# Computed mean nearest-neighbour distance, band gap and density for a set of crystals of three elements

Here you find 16 crystals of three elements with their mean nearest-neighbour distance, band gap and density, each calculated with GFN1-xTB in tblite 0.8.0.

```
crystal    structure  mean nearest-neighbour distance (Å)  band gap (eV)  density (g/cm³)
NbMo3Se8       P-6m2                               2.5685           0.00            7.230
CuAg3Cl4       P-43m                               2.4646           1.87            4.285
TaSi3C4         P3m1                               1.9414           0.00            5.452
B7AsN6         I-4m2                               1.6271           0.00            3.941
Si5Ge2C5          Cm                               1.8729           0.00            2.940
B8PN7           P3m1                               1.6033           5.94            3.364
Pt4SeS3        Pm-3m                               2.5916           0.00           11.394
WMo3Se12          P4                               2.3611           0.31            5.556
Si4SnC5         Imm2                               1.9233           1.81            4.164
W4SeS7            Pm                               2.4239           1.72            8.326
GeSnC14        P-42m                               1.6563           3.37            5.108
Si5GeN8           Pm                               1.7739           3.91            3.335
TaMo3Se8        Imm2                               2.5678           0.00            7.812
Si3Ge4Sn  I2_12_12_1                               2.4732           0.26            4.252
WMo4S10           Cm                               2.4417           1.19            5.621
W2SeS3          Pmm2                               2.4336           1.58            8.606
```

The mean nearest-neighbour distance ranges from 1.6033 Å for B8PN7 up to 2.5916 Å for Pt4SeS3. Sort the table by density, and the mean nearest-neighbour distance mostly increases along with it. Compare WMo3Se12 and Si3Ge4Sn: the density is 5.556 g/cm³ for WMo3Se12 and 4.252 g/cm³ for Si3Ge4Sn, while the mean nearest-neighbour distance is 2.3611 Å and 2.4732 Å. So WMo3Se12 has the higher density but a smaller mean nearest-neighbour distance.